The following table holds densities of 14 crystals of space group Pm-3m, as computed with PET-MAD-S 1.6 in UPET 0.3.1. The column of mean atomic mass comes from the chemical formula alone.

```
crystal   mean atomic mass (u)  density (g/cm³)
Ba3PbO                  127.04              6.4
In                      114.82              6.9
Ge3SnTe4                105.88              6.2
Y4PTe3                   96.17              5.8
HfNb3N4                  64.15              9.7
TaNb3B4                  62.86              8.5
ZrNb3N4                  53.25              7.9
Ca3SbN                   51.20              3.7
TiNb3N4                  47.83              7.6
LaAl6                    42.97              2.3
Ca3GeO                   41.77              3.3
Li8TeO3                  19.26              2.8
NaLi3F4                  14.98              2.6
Mg3H3N                   12.85              2.1
```

Among these crystals, HfNb3N4 shows the highest density (9.7 g/cm³), while Mg3H3N shows the lowest (2.1 g/cm³). We see a general tendency for a higher density to go with a higher mean atomic mass. Not every pair follows the pattern. For HfNb3N4 and Ba3PbO, the densities are 9.7 g/cm³ and 6.4 g/cm³, so HfNb3N4 has the higher density, yet the mean atomic masses are 64.15 u and 127.04 u, and the mean atomic mass of HfNb3N4 is the lower one. The comparison of Ba3PbO and HfNb3N4 follows from the volumes. The atoms of Ba3PbO occupy 32.934 Å³ each, those of HfNb3N4 only 11.005 Å³. With density given by mean atomic mass over volume per atom, Ba3PbO ends up less dense even though its atoms are heavier. We follow one element down its group while the rest stays fixed: TiNb3N4 7.6 g/cm³, ZrNb3N4 7.9 g/cm³, HfNb3N4 9.7 g/cm³. The density grows at every step.